### Calculated formation energy and density of crystals that contain nitrogen

Below are calculated values for 16 crystals that contain nitrogen. The table gives the formation energy and density, computed with PBEsol in the unnamed code.

| crystal | formation energy (eV/atom) | density (g/cm³) |
|---|---|---|
| Sc2AlGaN4 (Cm) | -1.329 | 4.99 |
| Y3Sc4N7 (R3m) | -1.920 | 5.18 |
| Ge2SnN4 (P2_1/m) | 0.006 | 5.53 |
| InB2N3 (P3m1) | -0.180 | 5.71 |
| Sn2CN4 (Pm) | 0.642 | 5.76 |
| Zn3GaN4 (P-43m) | 0.265 | 5.81 |
| V3CN2 (C2/m) | -0.965 | 6.25 |
| TiMoN2 (C2) | -1.135 | 7.45 |
| ZrTiMo2N4 (P4mm) | -1.072 | 7.87 |
| SrTaNO2 (Pmc2_1) | -2.496 | 7.99 |
| MgHfN2 (I4_1/amd) | -1.554 | 8.67 |
| Hf3V5N8 (Pmm2) | -1.378 | 9.85 |
| ZrHf3Nb4N8 (P-6m2) | -1.559 | 10.54 |
| Hg3BN3 (P4/mmm) | 0.694 | 10.99 |
| TiW3N4 (P3m1) | -0.523 | 11.72 |
| Ta2W3CN4 (I4/mmm) | -0.469 | 15.47 |

The highest density belongs to Ta2W3CN4, at 15.47 g/cm³. The lowest belongs to Sc2AlGaN4, at 4.99 g/cm³. The data give no clear trend between the formation energy and the density.